# Table of volume per atom and minimum optical phonon frequency for crystals of four elements

Calculations with SevenNet-l3i5 in SevenNet 0.13.0 supplied the volume per atom and minimum optical phonon frequency shown below for 9 crystals of four elements.

```
crystal             volume per atom (Å³)  min. optical phonon at Γ (cm⁻¹)
GaHgSbS (R3m)                     28.594                            32.16
Ag2HgSnS4 (Ama2)                  25.620                            26.25
Bi2TeCl2O (P-4m2)                 24.940                          -190.83
BaSn2PbO6 (Pmm2)                  14.521                            35.33
TaAlPb2O6 (Pmm2)                  12.589                            20.70
SrCaFe2O6 (P4/mmm)                11.634                           -62.25
LiScRu2O6 (I-42m)                 11.085                          -245.83
Cu4SiSnO8 (F-43m)                 10.725                           -89.13
Li4YSbO6 (C2)                     10.655                            56.17
```

No consistent connection between the volume per atom and the minimum optical phonon frequency can be seen among these crystals. The minimum optical phonon frequency ranges from -245.83 cm⁻¹ for LiScRu2O6 to 56.17 cm⁻¹ for Li4YSbO6.

Where the table gives a phonon frequency with a minus sign, the frequency is imaginary, and the structure cannot be regarded as stable in this form.